**Change in volume per atom, maximum gap near the Fermi level and substitution energy for a set of carbon-doped crystals that contain nitrogen**

Listed below are the change in volume per atom, maximum gap near the Fermi level and substitution energy of 11 carbon-doped crystals that contain nitrogen. None of the values is taken from experiment: each was calculated with r2SCAN, with the unnamed code used for the runs.

| crystal | crystal structure | defect | change in volume (%) | max. gap near the Fermi level (eV) | substitution energy (eV) |
|---|---|---|---|---|---|
| Ge3N4 | I-43d | C-doped, cell of 28 atoms | 1.08 | 1.620 | 2.199 |
| Li4HN | I4_1/a | C-doped, cell of 24 atoms | 3.48 | 0.675 | 3.758 |
| YSc2In2N5 | Imm2 | C-doped, cell of 30 atoms | 0.91 | 0.551 | 3.701 |
| ScAlN2 | C2/m | C-doped, cell of 48 atoms | 0.64 | 1.010 | 4.359 |
| YScInN3 | I4mm | C-doped, cell of 30 atoms | 0.96 | 0.429 | 3.307 |
| Y3AlN4 | R-3m | C-doped, cell of 32 atoms | 0.85 | 0.341 | 4.255 |
| YN | P6_3/mmc | C-doped, cell of 48 atoms | 0.55 | 0.522 | 4.139 |
| AlN | zinc blende | C-doped, cell of 54 atoms | 0.71 | 2.985 | 5.176 |
| Si3N4 | P6_3/m | C-doped, cell of 42 atoms | 0.97 | 2.785 | 3.510 |
| YSc2InN4 | I-4m2 | C-doped, cell of 32 atoms | 0.72 | 0.583 | 3.917 |
| ScAlGa4N6 | Cm | C-doped, cell of 36 atoms | 0.76 | 1.332 | 4.295 |

At one end of the range lies C-doped Li4HN, whose change in volume per atom of 3.48 % is the largest in the table. At the other end lies C-doped YN, with 0.55 %. Crystals with a higher substitution energy are generally found to have a smaller change in volume per atom, although the trend is not followed in every case.

The trend does not hold for C-doped Li4HN and C-doped YScInN3: although C-doped Li4HN has the higher substitution energy of the two (3.758 eV against 3.307 eV), its change in volume per atom of 3.48 % is larger than the 0.96 % of C-doped YScInN3. If C-doped Li4HN is compared with C-doped YSc2In2N5, the values of substitution energy, 3.758 eV and 3.701 eV, are seen to be close, while those of change in volume per atom, 3.48 % and 0.91 %, are not.

Neutral defects are considered, and the energies are referred to the pure elements as the source and sink of atoms.